This table collects calculated density, volume per atom and effective hole mass for 13 crystals of space group Amm2, obtained with r2SCAN in VASP.

| crystal | density (g/cm³) | volume per atom (Å³) | hole mass (mₑ) |
|---|---|---|---|
| SrCaHf2O6 | 7.2 | 13.31 | 1.284 |
| BaTi2PbO6 | 7.0 | 12.77 | 0.777 |
| Cs2Y2Hg2Se5S | 5.6 | 31.34 | 0.546 |
| Ta3VSe10 | 5.1 | 32.07 | 0.712 |
| CsNbO3 | 5.1 | 18.00 | 2.687 |
| Ga2In2AsP3 | 4.7 | 23.51 | 0.173 |
| Al3GaSb2As2 | 4.3 | 26.00 | 0.176 |
| Al3InAs4 | 4.3 | 24.16 | 0.229 |
| NaLiTa2Se6 | 4.2 | 34.44 | 0.849 |
| AlGa2InP4 | 3.9 | 21.57 | 0.272 |
| Al2Ga2SbP3 | 3.8 | 22.41 | 0.215 |
| SnH5CI3N2 | 3.5 | 21.70 | 0.115 |
| GeP2H5CI3 | 2.9 | 25.45 | 0.815 |

The largest volume per atom in the table belongs to NaLiTa2Se6, at 34.44 Å³, and the smallest to BaTi2PbO6, at 12.77 Å³. The table shows no clear relation between the volume per atom and the density. We obtain the density by dividing the mean atomic mass by the volume per atom. The mass is given in u and the volume in Å³. The result is multiplied by 1.6605 to give g/cm³. The mean volume per atom is 32.62 Å³ for the 3 crystals that contain selenium and 20.89 Å³ for the others.